This table covers 10 films that contain bismuth. Its columns give the ionisation energy and electron affinity. The numbers come from HSE06 calculations run in the unnamed code.

```
crystal,crystal structure,film,ionisation energy (eV),electron affinity (eV)
LaBiO4(001),C2/c,8.3 Å,6.7,4.39
GaBiTeO6(11-20),P312,10.4 Å,7.8,4.25
Sr2ScBiO6(11-20),R-3,8.7 Å,6.8,4.09
SrAgBiSe3(010),P2_1/m,10.4 Å,5.9,3.72
Bi2SeO6(110),Ccce,8.0 Å,7.5,3.47
InBiO3(11-20),R3c,11.7 Å,6.8,3.11
Bi2SO2(100),Pnnm,7.6 Å,5.4,2.94
Sr2ZnBiP(010),P2_1/m,6.7 Å,4.1,2.90
LaBiTeO2(100),I4mm,4.0 Å,4.8,2.50
GaBiO3(001),Pcca,14.9 Å,5.4,2.42
```

There is a tendency in the table. Crystals with a larger electron affinity generally show a higher ionisation energy. It holds for most crystals, but not necessarily for all. Take LaBiO4(001) and Bi2SeO6(110) as a counterexample. Their electron affinity values are 4.39 eV and 3.47 eV. Their ionisation energy values are 6.7 eV and 7.5 eV. So LaBiO4(001) has the larger electron affinity, but its ionisation energy is lower. SrAgBiSe3(010) and InBiO3(11-20) give a further exception. Look first at the electron affinity. SrAgBiSe3(010) has 3.72 eV, and InBiO3(11-20) has 3.11 eV. Now look at the ionisation energy. SrAgBiSe3(010) has 5.9 eV, and InBiO3(11-20) has 6.8 eV. So the ionisation energy of SrAgBiSe3(010) is lower, even though its electron affinity is larger. Which crystal has the largest electron affinity? The answer is LaBiO4(001), with 4.39 eV. The smallest electron affinity is found for GaBiO3(001), with 2.42 eV.